Using MACE-MPA-0 as implemented in MACE 0.3.16, the mean nearest-neighbour distance and density were computed for 7 crystals that contain gallium. The table summarizes these values. The mean atomic mass needs no calculation, since it is determined by the formula of each crystal.

| crystal | mean nearest-neighbour distance (Å) | density (g/cm³) | mean atomic mass (u) |
|---|---|---|---|
| TaGaO4 (I-4m2) | 1.9865 | 6.94 | 52 |
| GaInN2 (Pmc2_1) | 2.0197 | 6.43 | 53 |
| Al2Ga (CdI2 type) | 2.8641 | 4.03 | 41 |
| Al3Ga2AsN4 (Imm2) | 1.9921 | 4.46 | 35 |
| TiGaO3 (R3c) | 1.9617 | 5.21 | 33 |
| Zn2GaAgS4 (I-4) | 2.3632 | 4.27 | 55 |
| AlGa2As2N (Imm2) | 2.1490 | 4.93 | 55 |

Crystals with a larger mean nearest-neighbour distance tend to have a lower density, although the relation is not strict. Not every pair follows this rule. With 1.9865 Å against 1.9617 Å, TaGaO4 has a larger mean nearest-neighbour distance than TiGaO3, but its density is higher: 6.94 g/cm³ compared with 5.21 g/cm³. The mean nearest-neighbour distance ranges from 1.9617 Å for TiGaO3 to 2.8641 Å for Al2Ga.